**Calculated transverse speed of sound, shear modulus, Poisson's ratio and density for crystals that contain tellurium**

We calculated the transverse speed of sound, shear modulus, Poisson's ratio and density of 16 crystals that contain tellurium with PBEsol, using VASP. The table shows the results.

| crystal | transverse speed of sound (km/s) | shear modulus (GPa) | Poisson's ratio | density (g/cm³) |
|---|---|---|---|---|
| Hg3PbTe4 (Pm-3m) | 1.3 | 17 | 0.353 | 9.531 |
| BeCd2Te2Se (P3m1) | 1.5 | 12 | 0.379 | 5.562 |
| GaTlTe2 (I4/mcm) | 1.5 | 17 | 0.261 | 7.457 |
| ZnHg2Te2S (P3m1) | 1.5 | 16 | 0.350 | 7.160 |
| In4GeBi2Te (I-42m) | 1.6 | 16 | 0.314 | 6.382 |
| GaInTe5 (I-4) | 1.7 | 17 | 0.180 | 6.159 |
| Cd3TeS2 (P3m1) | 1.7 | 15 | 0.368 | 5.282 |
| KNaTe (P4/nmm) | 1.8 | 10 | 0.269 | 3.069 |
| Mg4Te3Se (P-4m2) | 1.8 | 12 | 0.357 | 3.692 |
| Pb4Te3Se (Pmmm) | 1.8 | 28 | 0.253 | 8.316 |
| InTe (Immm) | 1.9 | 25 | 0.284 | 6.932 |
| Li2Cu2TeSe (P4mm) | 1.9 | 21 | 0.316 | 5.676 |
| ZnBeCdTe3 (P3m1) | 2.0 | 22 | 0.304 | 5.641 |
| Mg3CdTeSeS2 (Pmm2) | 2.1 | 15 | 0.362 | 3.592 |
| Zn3Te2S (P3m1) | 2.2 | 26 | 0.302 | 5.360 |
| TiOsTe (half-Heusler) | 2.5 | 64 | 0.337 | 10.677 |

Crystals with a higher shear modulus mostly have a higher density as well. The tendency does not hold for Zn3Te2S and ZnHg2Te2S. Although the shear modulus of Zn3Te2S is higher (26 GPa against 16 GPa), its density is lower (5.360 g/cm³ against 7.160 g/cm³).